# Films with (110) faces and their work function, net spin moment per atom and mean nearest-neighbour distance

Listed here are 6 films with (110) faces with their work function, net spin moment per atom and mean nearest-neighbour distance. The values come from calculations with PBE, run in Quantum ESPRESSO.

```
crystal       crystal structure    film  work function (eV)  net moment per atom (μB)  mean nearest-neighbour distance (Å)
Ti2CrN3(110)             I4/mmm   8.4 Å                3.40                      0.44                               2.0130
VNiSi(110)         half-Heusler   3.9 Å                4.40                      0.33                               2.2692
MnNiAs(110)        half-Heusler   8.0 Å                4.32                      1.33                               2.3966
FeCo(110)             CsCl type  16.1 Å                4.86                      2.28                               2.4394
MnNi2(110)               I4/mmm   5.6 Å                4.52                      1.66                               2.4599
Cr3Se4(110)                C2/m  10.5 Å                4.89                      1.43                               2.4859
```

A larger work function goes, on the whole, with a larger mean nearest-neighbour distance. Compared with MnNiAs(110), VNiSi(110) has a larger work function, 4.40 eV against 4.32 eV. Even so, its mean nearest-neighbour distance of 2.2692 Å is smaller than that of MnNiAs(110), 2.3966 Å. Cr3Se4(110) shows the largest mean nearest-neighbour distance in the table (2.4859 Å), while Ti2CrN3(110) shows the smallest (2.0130 Å).